## Surface energy, ionisation energy, electron affinity and minimum direct gap computed for a set of films with (100) faces that contain oxygen

We ran PBE calculations in ABINIT 10.8.3 on 7 films with (100) faces that contain oxygen and collected their surface energy, ionisation energy, electron affinity and minimum direct gap in the table below.

```
crystal        crystal structure   film  surface energy (J/m²)  ionisation energy (eV)  electron affinity (eV)  minimum direct gap (eV)
CaSc2CO2(100)             I4/mmm  3.9 Å                  0.815                   2.386                     1.9                     0.53
RbAlO2(100)               Pna2_1  8.5 Å                  0.646                   3.103                     0.8                     2.30
TiSiO4(100)               Pmn2_1  8.5 Å                  1.268                   6.244                     4.1                     2.19
CsClO3(100)               Pmn2_1  6.6 Å                  0.117                   6.300                     1.1                     5.34
HfTiO4(100)                 P2_1  9.9 Å                  1.228                   7.283                     4.9                     2.42
SiGeO4(100)                 Cmmm  6.1 Å                  0.755                   8.165                     5.1                     3.09
SiO2(100)                 rutile  4.2 Å                  0.931                   8.892                     4.3                     4.62
```

If you sort by ionisation energy, you will see the minimum direct gap climb along with it for most of the crystals, though not for every one. Take SiGeO4(100) (ionisation energy 8.165 eV, minimum direct gap 3.09 eV) and CsClO3(100) (ionisation energy 6.300 eV, minimum direct gap 5.34 eV). The first has the higher ionisation energy, but its minimum direct gap is smaller, which goes against the trend. The minimum direct gap ranges from 0.53 eV for CaSc2CO2(100) up to 5.34 eV for CsClO3(100).